Results: shear modulus, longitudinal speed of sound, elastic constant C33 and Debye temperature for crystals that contain oxygen

This table holds the shear modulus, longitudinal speed of sound, elastic constant C33 and Debye temperature of 13 crystals that contain oxygen, calculated with MACE-MPA-0+D3(BJ) in MACE 0.3.16.

```
crystal	structure	shear modulus (GPa)	longitudinal speed of sound (km/s)	C33 (GPa)	elastic Debye temperature (K)
LaScAl2O6	P-3m1	63	7.170	268	538.1
ScGaO3	R-3	77	7.635	286	590.5
Zn2Ga2CdO6	R3m	33	5.628	269	344.2
Ba2SrTi3O9	P3m1	67	6.192	253	489.8
LuTaSi2O8	I-4	107	7.006	311	583.2
AlGaIn2O6	P-6m2	79	6.762	284	529.3
LaTaSi2O8	I-4m2	73	7.008	422	517.0
LiNbO3	R3c	52	6.158	196	506.8
BaSr2Hf3O9	P-3m1	100	6.235	283	490.1
GaSiO3	P-31m	65	7.457	215	581.0
ZrGeO4	I-4m2	54	7.008	239	472.3
ScZn3InO6	R3m	45	6.084	207	414.9
MgSc2SiO6	P-6m2	48	8.019	267	547.5
```

Sorting by shear modulus roughly sorts by elastic constant C33 too, since higher shear moduli tend to come with higher elastic constants C33. An exception is GaSiO3: its shear modulus is higher than that of Zn2Ga2CdO6 (65 GPa against 33 GPa), yet its elastic constant C33 is lower (215 GPa against 269 GPa).

Some of these crystals exist only on paper, and calculations of this kind cannot show which of them can be made.